For 7 point defects in crystals that contain gallium, the density of states near the Fermi level, change in volume per atom and distance to the site's neighbours were calculated with PBE using VASP, and the results are given below.

| crystal | crystal structure | defect | DOS within 0.4 eV of the Fermi level (states/eV per atom) | change in volume (%) | mean distance to neighbours (Å) |
|---|---|---|---|---|---|
| Al3GaPN3 | P3m1 | 8.33% Zn | 0.046 | 0.2 | 2.072 |
| Ga3AsPN | P3m1 | S-doped, cell of 24 atoms | 0.086 | 1.4 | 2.441 |
| GaInAsN | R3m | Cd-doped, cell of 28 atoms | 0.128 | -0.1 | 2.378 |
| GaPt | P2_13 | Si-doped, cell of 32 atoms | 0.180 | -0.5 | 2.581 |
| GaBi | zinc blende | Ti-doped, cell of 32 atoms | 0.225 | 0.3 | 2.788 |
| Nb2GaC | P6_3/mmc | 25% Al | 0.409 | 0.0 | 3.007 |
| Mn6Ga2CN | P4/mmm | 8.33% Cu | 0.743 | 1.7 | 1.968 |

The density of states near the Fermi level of Mn6Ga2CN with 8.33% Cu, 0.743 states/eV per atom, is the highest value in the table, and that of Al3GaPN3 with 8.33% Zn, 0.046 states/eV per atom, is the lowest. No clear connection between the change in volume per atom and the density of states near the Fermi level can be seen in this table.